Here we collect volume per atom, density and formation energy of 10 crystals that contain cobalt, each value calculated with PBE using VASP.

| crystal | volume per atom (Å³) | density (g/cm³) | formation energy (eV/atom) |
|---|---|---|---|
| ZrCoSi2Ge2 (R3m) | 16.593 | 5.86 | −0.3526 |
| CoPtMo2Si8 (P2/m) | 15.218 | 6.10 | −0.1864 |
| GaCoW2 (Heusler) | 14.308 | 14.40 | 0.3616 |
| Nb7Co6 (R-3m) | 14.291 | 8.97 | −0.1973 |
| CoIrSi2 (Pmc2_1) | 12.902 | 9.89 | −0.6162 |
| TiVCo2Si2 (Pmc2_1) | 12.519 | 6.03 | −0.7061 |
| Fe3Co2Ni (P-3m1) | 11.504 | 8.28 | −0.0041 |
| LiMgCo12P8 (P-6m2) | 11.294 | 6.59 | −0.6559 |
| FeCo2 (P-6m2) | 11.138 | 8.63 | 0.0706 |
| Mn2Co2N (Cmmm) | 10.392 | 7.73 | −0.1247 |

Among these crystals, ZrCoSi2Ge2 shows the largest volume per atom (16.593 Å³), while Mn2Co2N shows the smallest (10.392 Å³). The density does not follow the volume per atom in any clear way here. We compute density as mean atomic mass over volume per atom. For a mass in u and a volume in Å³, the factor 1.6605 converts the result to g/cm³. Densities from PBE usually run slightly low, because the method gives volumes slightly larger than measured.